For 17 films with (110) faces that contain cobalt, the density of states near the Fermi level and maximum atomic spin moment given here were computed at the PBEsol level using GPAW.

```json
[
  {"crystal": "FeCo(110)", "crystal structure": "CsCl type", "film": "15.8 Å", "DOS within 0.2 eV of the Fermi level (states/eV per atom)": 0.67, "max. spin moment of an atom (μB)": 2.83},
  {"crystal": "MnFe2Co(110)", "crystal structure": "P4/mmm", "film": "5.9 Å", "DOS within 0.2 eV of the Fermi level (states/eV per atom)": 1.26, "max. spin moment of an atom (μB)": 2.95},
  {"crystal": "TiTaCoRu(110)", "crystal structure": "P4mm", "film": "8.6 Å", "DOS within 0.2 eV of the Fermi level (states/eV per atom)": 0.83, "max. spin moment of an atom (μB)": 1.00},
  {"crystal": "Fe3Co2Ni5(110)", "crystal structure": "–", "film": "9 Å, Co at the surface", "DOS within 0.2 eV of the Fermi level (states/eV per atom)": 0.99, "max. spin moment of an atom (μB)": 2.61},
  {"crystal": "Fe2CoNi(110)", "crystal structure": "Pmmm", "film": "4.0 Å", "DOS within 0.2 eV of the Fermi level (states/eV per atom)": 1.01, "max. spin moment of an atom (μB)": 2.75},
  {"crystal": "CoNiPd2(110)", "crystal structure": "Pmmm", "film": "8.5 Å", "DOS within 0.2 eV of the Fermi level (states/eV per atom)": 1.41, "max. spin moment of an atom (μB)": 2.00},
  {"crystal": "Fe5Co3Ru2(110)", "crystal structure": "–", "film": "10 Å, Ru at the surface", "DOS within 0.2 eV of the Fermi level (states/eV per atom)": 1.04, "max. spin moment of an atom (μB)": 2.76},
  {"crystal": "TiGaCo2(110)", "crystal structure": "–", "film": "8 Å, Ga at the surface", "DOS within 0.2 eV of the Fermi level (states/eV per atom)": 0.83, "max. spin moment of an atom (μB)": 0.45},
  {"crystal": "MnCo2Ge(110)", "crystal structure": "Heusler", "film": "4.0 Å", "DOS within 0.2 eV of the Fermi level (states/eV per atom)": 1.09, "max. spin moment of an atom (μB)": 3.19},
  {"crystal": "TiFeCo2(110)", "crystal structure": "–", "film": "8 Å, Ti at the surface", "DOS within 0.2 eV of the Fermi level (states/eV per atom)": 0.76, "max. spin moment of an atom (μB)": 2.65},
  {"crystal": "MnAlInCo(110)", "crystal structure": "–", "film": "8 Å, In at the surface", "DOS within 0.2 eV of the Fermi level (states/eV per atom)": 0.81, "max. spin moment of an atom (μB)": 2.55},
  {"crystal": "Fe3Co2Ni(110)", "crystal structure": "P4/mmm", "film": "8.0 Å", "DOS within 0.2 eV of the Fermi level (states/eV per atom)": 0.72, "max. spin moment of an atom (μB)": 2.89},
  {"crystal": "Co5Cu2(110)", "crystal structure": "–", "film": "9 Å, Cu at the surface", "DOS within 0.2 eV of the Fermi level (states/eV per atom)": 1.06, "max. spin moment of an atom (μB)": 1.66},
  {"crystal": "MnAlCoSn(110)", "crystal structure": "–", "film": "8 Å, Sn at the surface", "DOS within 0.2 eV of the Fermi level (states/eV per atom)": 0.72, "max. spin moment of an atom (μB)": 2.35},
  {"crystal": "AlCo2Rh(110)", "crystal structure": "Pmmm", "film": "4.2 Å", "DOS within 0.2 eV of the Fermi level (states/eV per atom)": 1.02, "max. spin moment of an atom (μB)": 1.58},
  {"crystal": "Fe2Co5(110)", "crystal structure": "–", "film": "9 Å, Fe at the surface", "DOS within 0.2 eV of the Fermi level (states/eV per atom)": 1.06, "max. spin moment of an atom (μB)": 2.81},
  {"crystal": "Co(110)", "crystal structure": "–", "film": "9 Å, Co at the surface", "DOS within 0.2 eV of the Fermi level (states/eV per atom)": 1.11, "max. spin moment of an atom (μB)": 1.85}
]
```

Among the crystals listed, CoNiPd2(110) has the highest density of states near the Fermi level, at 1.41 states/eV per atom, while FeCo(110) has the lowest, at 0.67 states/eV per atom. No clear relation between the maximum atomic spin moment and the density of states near the Fermi level is apparent in this table. For the 3 entries that contain titanium, the density of states near the Fermi level averages 0.81 states/eV per atom. The corresponding mean for the other entries is 1.00 states/eV per atom. For FeCo(110) the maximum atomic spin moment is 2.83 μB and the density of states near the Fermi level 0.67 states/eV per atom. For Fe2Co5(110) the values are 2.81 μB and 1.06 states/eV per atom, so only the density of states near the Fermi level differs appreciably.